Computed band gap, surface energy and ionisation energy of films with (10-10) faces

The table below lists the band gap, surface energy and ionisation energy of 12 films with (10-10) faces, all calculated with r2SCAN in the unnamed code.

| crystal | crystal structure | film | band gap (eV) | surface energy (J/m²) | ionisation energy (eV) |
|---|---|---|---|---|---|
| InAs(10-10) | wurtzite | 11.2 Å | 0.886 | 0.50 | 5.10 |
| Sc2InN3(10-10) | P-3m1 | 11.1 Å | 0.467 | 3.05 | 3.74 |
| In6PN5(10-10) | P31m | 16.4 Å | 0.457 | 1.37 | 5.07 |
| LiAgCl2(10-10) | R-3m | 7.5 Å | 2.765 | 0.34 | 6.60 |
| AlP(10-10) | wurtzite | 10.0 Å | 2.179 | 0.91 | 5.92 |
| ZnHgS2(10-10) | P6_3mc | 6.8 Å | 1.292 | 0.33 | 5.74 |
| LaYO3(10-10) | R32 | 5.2 Å | 2.705 | 1.19 | 4.20 |
| Mg3Zn2CdO6(10-10) | P31m | 5.0 Å | 2.546 | 1.32 | 6.10 |
| ZrHfC2(10-10) | R-3m | 3.8 Å | 0.558 | 2.90 | 3.65 |
| CdTe(10-10) | P3_121 | 17.0 Å | 0.982 | 0.46 | 4.86 |
| GaAs(10-10) | wurtzite | 14.0 Å | 1.257 | 0.62 | 5.10 |
| BaNaP(10-10) | P-62m | 6.8 Å | 0.794 | 0.66 | 2.58 |

No crystal in the table exceeds LiAgCl2(10-10) in ionisation energy, which reaches 6.60 eV there, and none falls below BaNaP(10-10), at 2.58 eV. If we compare the ionisation energy with the band gap, we find that the two rise together for the most part. The tendency does not always hold. For InAs(10-10) the ionisation energy is 5.10 eV, for LaYO3(10-10) it is 4.20 eV. The band gap of InAs(10-10) is 0.886 eV, which is smaller than the 2.705 eV of LaYO3(10-10).